# Values of volume per atom and density in crystals of space group R-3

Using UPET 0.3.1 and PET-MAD-S 1.6, we obtained the volume per atom and density of 14 crystals of space group R-3, listed in the table that follows. The mean atomic mass needs no calculation beyond the formula of each crystal.

| crystal | volume per atom (Å³) | mean atomic mass (u) | density (g/cm³) |
|---|---|---|---|
| Y3Pd4 | 20.7 | 99 | 7.938 |
| CsBiF6 | 19.0 | 57 | 4.976 |
| CsNbF6 | 18.2 | 42 | 3.883 |
| Ti3NiS6 | 16.9 | 39 | 3.870 |
| Ba2SrTeO6 | 15.9 | 59 | 6.113 |
| ZrPdF6 | 14.8 | 39 | 4.385 |
| La2MgBiO6 | 14.1 | 61 | 7.165 |
| NaNbO3 | 12.8 | 33 | 4.266 |
| WTeO6 | 12.1 | 51 | 6.962 |
| Na2TaNbO6 | 11.8 | 42 | 5.843 |
| CdTiO3 | 11.8 | 42 | 5.866 |
| GaInO3 | 11.1 | 47 | 6.940 |
| TeSeO6 | 10.4 | 38 | 6.026 |
| Li8PtO6 | 8.4 | 23 | 4.593 |

The density ranges from 3.870 g/cm³ for Ti3NiS6 to 7.938 g/cm³ for Y3Pd4. On the whole, the mean atomic mass rises with the density.

One departure concerns TeSeO6 and CsNbF6. With 6.026 g/cm³, TeSeO6 has a higher density than CsNbF6 with 3.883 g/cm³, but its mean atomic mass is lower: 38 u compared with 42 u. Although the atoms of CsNbF6 are heavier, it is the less dense of the two because they take up more room, at 18.2 Å³ per atom against 10.4 Å³ for TeSeO6. The mean density is 4.415 g/cm³ among the 3 entries that contain fluorine and 5.962 g/cm³ among those that do not.